## Results for crystals that contain barium: bulk modulus and formation energy

Below, the bulk modulus and formation energy are listed for 11 crystals that contain barium. These values were obtained from calculations with SevenNet-0 in SevenNet.

```json
[
  {"crystal": "Ba2ScTaO6", "structure": "P4/mmm", "bulk modulus (GPa)": 140, "formation energy (eV/atom)": -3.183},
  {"crystal": "Ba2ZrTaO6", "structure": "Fm-3m", "bulk modulus (GPa)": 151, "formation energy (eV/atom)": -3.091},
  {"crystal": "BaSrHfSnO6", "structure": "R-3m", "bulk modulus (GPa)": 149, "formation energy (eV/atom)": -2.828},
  {"crystal": "Ba2HfPbO6", "structure": "P4/mmm", "bulk modulus (GPa)": 122, "formation energy (eV/atom)": -2.573},
  {"crystal": "Ba2CaNb4PbO12", "structure": "I4/mmm", "bulk modulus (GPa)": 169, "formation energy (eV/atom)": -2.566},
  {"crystal": "Ba3Al2SnO8", "structure": "Cm", "bulk modulus (GPa)": 66, "formation energy (eV/atom)": -2.517},
  {"crystal": "Ba2ZrPbO6", "structure": "P4/mmm", "bulk modulus (GPa)": 120, "formation energy (eV/atom)": -2.498},
  {"crystal": "Ba2LiRuO6", "structure": "Fm-3m", "bulk modulus (GPa)": 86, "formation energy (eV/atom)": -1.908},
  {"crystal": "BaNa3LuSe4", "structure": "P-43m", "bulk modulus (GPa)": 24, "formation energy (eV/atom)": -1.241},
  {"crystal": "Ba4BiSb", "structure": "I4mm", "bulk modulus (GPa)": 20, "formation energy (eV/atom)": -0.924},
  {"crystal": "Ba2Ca2LiMg3Zn4", "structure": "Pm", "bulk modulus (GPa)": 25, "formation energy (eV/atom)": -0.153}
]
```

Of all crystals listed, Ba2Ca2LiMg3Zn4 has the highest formation energy, at -0.153 eV/atom, and Ba2ScTaO6 the lowest, at -3.183 eV/atom. The bulk modulus and the formation energy broadly run in opposite directions: the crystals with a higher bulk modulus mostly have a lower formation energy. Against this tendency, Ba2CaNb4PbO12 has a higher bulk modulus than Ba2ScTaO6 (169 GPa against 140 GPa) and still a higher formation energy (-2.566 eV/atom against -3.183 eV/atom). The mean formation energy is -2.646 eV/atom among the 8 crystals that contain oxygen and -0.773 eV/atom among the others.